The following table gathers 11 crystals that contain sulfur, together with their minimum direct gap and effective electron mass as calculated at the r2SCAN+rVV10 level in VASP. The structures entering these calculations come from an earlier relaxation with PBE+D3(BJ). The mean atomic mass is included for comparison. It follows from the formula rather than from any calculation.

| crystal | structure | minimum direct gap (eV) | mean atomic mass (u) | electron mass (mₑ) |
|---|---|---|---|---|
| W2Se3S | P3m1 | 1.43 | 106 | 0.46 |
| SbSI | Pnma | 1.92 | 94 | 0.35 |
| In6Se5S | Cm | 0.77 | 93 | 0.11 |
| In4TeSeS2 | Cm | 0.87 | 91 | 0.13 |
| In4Se3S | Cm | 0.79 | 91 | 0.12 |
| Mo2Se3S | P-3m1 | 1.54 | 77 | 0.58 |
| Zr2Se3S | P3m1 | 1.19 | 75 | 0.47 |
| Ga2InSe2S | Cm | 1.21 | 74 | 0.14 |
| ZrPtS4 | C2/m | 0.90 | 69 | 0.39 |
| As4Se3S3 | Cm | 1.10 | 63 | 0.27 |
| Al2SeS | P-6m2 | 2.68 | 41 | 0.50 |

As a rule, though not without exceptions, the crystals whose minimum direct gap is larger are also those whose effective electron mass is larger. You can see an exception in SbSI and Zr2Se3S: SbSI has the larger minimum direct gap of the two, 1.92 eV compared with 1.19 eV, and still its effective electron mass (0.35 mₑ) is smaller than that of Zr2Se3S (0.47 mₑ).